Band gap and formation energy of crystals of three elements

Values for band gap and formation energy of 12 crystals of three elements come from PBEsol+D3(BJ) calculations run in GPAW.

```
crystal   structure  band gap (eV)  formation energy (eV/atom)
GaInSb2        P3m1          0.000                       -0.01
MgCdSe2       P-6m2          0.164                       -0.77
Si6SnC5        P31m          0.628                        0.25
ZnSiN2          R3m          0.784                       -0.64
B3AsP2         P3m1          0.929                       -0.29
GaInS2        P-6m2          0.987                       -0.65
Zn4TeSe3      P-43m          1.109                       -0.52
AlAgTe2       I-42d          1.238                       -0.20
Li6NCl3       P-3m1          1.935                       -1.39
Al2GaN3      Cmc2_1          3.369                       -1.20
K2BrCl         R-3m          4.707                       -2.07
MgZnF4         Cmmm          4.821                       -2.90
```

Where the band gap is larger, the formation energy is mostly lower. An exception: AlAgTe2 has a larger band gap than MgCdSe2 (1.238 eV, 0.164 eV), and still its formation energy is higher (-0.20 eV/atom, -0.77 eV/atom).